The table below lists the density and mean nearest-neighbour distance of 12 crystals of space group P4/mmm that contain carbon, calculated with PET-OMat-S in UPET. The mean atomic mass column needs no calculation of the crystal. The formula fixes it.

```
crystal	density (g/cm³)	mean nearest-neighbour distance (Å)	mean atomic mass (u)
Mn2Cr2C	7.0	2.029	45.18
Mn6SiSnC2	7.5	2.059	50.04
V2CN	6.0	2.071	31.98
Ti2CN	5.1	2.145	30.44
Mn6Hg2CN	9.7	2.172	75.68
NbVC2	6.7	2.173	41.97
Ga2Fe6C	8.0	2.188	54.06
HfMoC2	10.9	2.238	74.62
Zr2CN	6.9	2.325	52.12
Ta2SiC	11.8	2.409	100.50
Sc6AlHgC2	4.7	2.448	52.13
Y6AlPbC2	5.6	2.647	79.16
```

Start with the extremes: the mean nearest-neighbour distance is largest for Y6AlPbC2, at 2.647 Å, and smallest for Mn2Cr2C, at 2.029 Å. There is a clear tendency in the table. Crystals whose mean nearest-neighbour distance is larger usually have a mean atomic mass that is higher. An exception is Zr2CN: its mean nearest-neighbour distance is larger than that of Mn6Hg2CN (2.325 Å against 2.172 Å), yet its mean atomic mass is lower (52.12 u against 75.68 u). The same happens with Ti2CN and Mn2Cr2C: the mean nearest-neighbour distance of Ti2CN is larger (2.145 Å against 2.029 Å), but its mean atomic mass of 30.44 u is lower than the 45.18 u of Mn2Cr2C. With 2.172 Å and 2.173 Å, Mn6Hg2CN and NbVC2 are close in mean nearest-neighbour distance, yet their mean atomic mass is quite different, 75.68 u and 41.97 u.